This table lists 11 films that contain nickel with their work function, density of states near the Fermi level and surface energy. All values were calculated with PBEsol in GPAW.

\begin{tabular}{lrrrrr}
\hline
crystal & crystal structure & film & work function (eV) & DOS within 0.2 eV of the Fermi level (states/eV per atom) & surface energy (J/m²) \\
\hline
ZrNi(110) & Cmcm & 9.3 Å & 3.02 & 0.815 & 2.18 \\
NiCu2(100) & Immm & 6.2 Å & 4.63 & 0.801 & 2.17 \\
TiNiSi(100) & Pnma & 6.1 Å & 4.66 & 0.766 & 2.89 \\
Fe2CoNi(110) & P4/mmm & 4.1 Å & 4.93 & 0.751 & 2.25 \\
NiRuGe2(110) & P4/mmm & 8.5 Å & 4.70 & 0.653 & 0.97 \\
Ni2SiGe(010) & Pmn2\_1 & 5.3 Å & 4.74 & 0.641 & 1.92 \\
Ni2Ge(010) & Pnma & 7.6 Å & 4.90 & 0.632 & 1.83 \\
Al5Ni2(100) & C2/m & 4.4 Å & 4.37 & 0.579 & 1.30 \\
Al2Ni(11-20) & CdI2 type & 7.0 Å & 4.32 & 0.575 & 1.57 \\
NiSi(001) & Pnma & 11.0 Å & 4.47 & 0.369 & 2.12 \\
Al5NiAg2(110) & Pmm2 & 4.7 Å & 4.47 & 0.353 & 0.82 \\
\hline
\end{tabular}

As a tendency, density of states near the Fermi level and surface energy rise together. Entries with a higher density of states near the Fermi level generally show a higher surface energy. For NiRuGe2(110) and NiSi(001) the tendency is reversed: density of states near the Fermi level 0.653 states/eV per atom against 0.369 states/eV per atom, surface energy 0.97 J/m² against 2.12 J/m², so NiRuGe2(110) has the higher density of states near the Fermi level but the lower surface energy.